# Calculated transverse speed of sound, maximum zone-centre phonon frequency without LO shift and Young's modulus for crystals of four elements

For 20 crystals of four elements, the table gives the transverse speed of sound, maximum zone-centre phonon frequency without LO shift and Young's modulus as calculated in SevenNet 0.13.0 at the SevenNet-0 level.

| crystal | structure | transverse speed of sound (km/s) | max. phonon at Γ, no LO shift (cm⁻¹) | Young's modulus (GPa) |
|---|---|---|---|---|
| Zr4TiC2N3 | I4/mmm | 4.3 | 590.81 | 311.9 |
| Si3Ge2SnN8 | Pm | 3.9 | 989.85 | 183.1 |
| Ti2SiGeO8 | I-4m2 | 3.9 | 930.40 | 178.2 |
| Ca2TiRuO6 | Fm-3m | 3.9 | 823.58 | 179.2 |
| MgScGaO4 | R3m | 3.8 | 642.12 | 159.9 |
| Zn2AlIn3O8 | R-3m | 3.0 | 594.29 | 147.8 |
| LuYV2O8 | I-4 | 3.0 | 787.93 | 140.7 |
| Ba2TiPbO6 | Amm2 | 2.9 | 643.82 | 138.4 |
| Sc2TiBiO6 | R3 | 2.8 | 549.61 | 124.2 |
| ZnAl3FeNi3 | P4mm | 2.8 | 332.44 | 137.1 |
| ScInCu2O4 | P2/m | 2.5 | 664.06 | 88.6 |
| HfW2MoN2 | P4mm | 2.4 | 673.39 | 223.2 |
| Al3InSb2P2 | R3m | 2.3 | 423.86 | 54.7 |
| CsRb3H2Br2 | I4/mmm | 2.3 | 454.51 | 35.4 |
| La3Fe4Ir4B6 | Fmm2 | 2.3 | 597.79 | 148.1 |
| Fe3Co4Ni4Pt | Pmm2 | 2.2 | 249.38 | 136.8 |
| Fe2CoNi2Pt3 | Cmmm | 2.0 | 225.61 | 158.1 |
| Fe2Ni2AuPt3 | Pmm2 | 1.8 | 197.50 | 141.9 |
| CoRuSiGe | P4mm | 1.5 | 340.04 | 58.9 |
| Pt3IrSi3Ge | Pm | 1.5 | 331.05 | 75.8 |

Similar maximum zone-centre phonon frequencies without LO shift do not guarantee similar transverse speeds of sound: ZnAl3FeNi3 has 332.44 cm⁻¹ and 2.8 km/s, Pt3IrSi3Ge has 331.05 cm⁻¹ and 1.5 km/s. The maximum zone-centre phonon frequency without LO shift and the transverse speed of sound tend to rise together: a higher maximum zone-centre phonon frequency without LO shift usually comes with a higher transverse speed of sound. HfW2MoN2 and Zr4TiC2N3 go against this tendency. HfW2MoN2 has the higher maximum zone-centre phonon frequency without LO shift (673.39 cm⁻¹ against 590.81 cm⁻¹), yet its transverse speed of sound is lower: 2.4 km/s against 4.3 km/s. For the 4 entries that contain platinum, the mean transverse speed of sound comes to 1.9 km/s. The other entries average 3.0 km/s.